Calculations with PBEsol0 in VASP were made for 7 crystals that contain lithium, and the band gaps obtained from them are listed below. The atomic positions and cells had been relaxed with r2SCAN before the present calculations were made. Unlike the other columns, the mean atomic mass was not calculated but taken from the chemical formula.

| crystal | structure | mean atomic mass (u) | band gap (eV) |
|---|---|---|---|
| LiAuTe4 | P2/c | 119 | 1.289 |
| LiInTe2 | I-42d | 94 | 2.774 |
| Li2MgGeSe4 | I-42m | 53 | 3.305 |
| LiInS2 | R-3m | 46 | 3.276 |
| LiCu7O4 | C2/m | 43 | 3.072 |
| LiInO2 | R-3m | 38 | 4.571 |
| LiLaTi2O6 | I-42m | 34 | 4.251 |

In most cases, a crystal with a higher mean atomic mass than another had a smaller band gap. One exception was Li2MgGeSe4: its mean atomic mass was higher than that of LiCu7O4 (53 u against 43 u), yet its band gap, 3.305 eV, was larger than the 3.072 eV of LiCu7O4.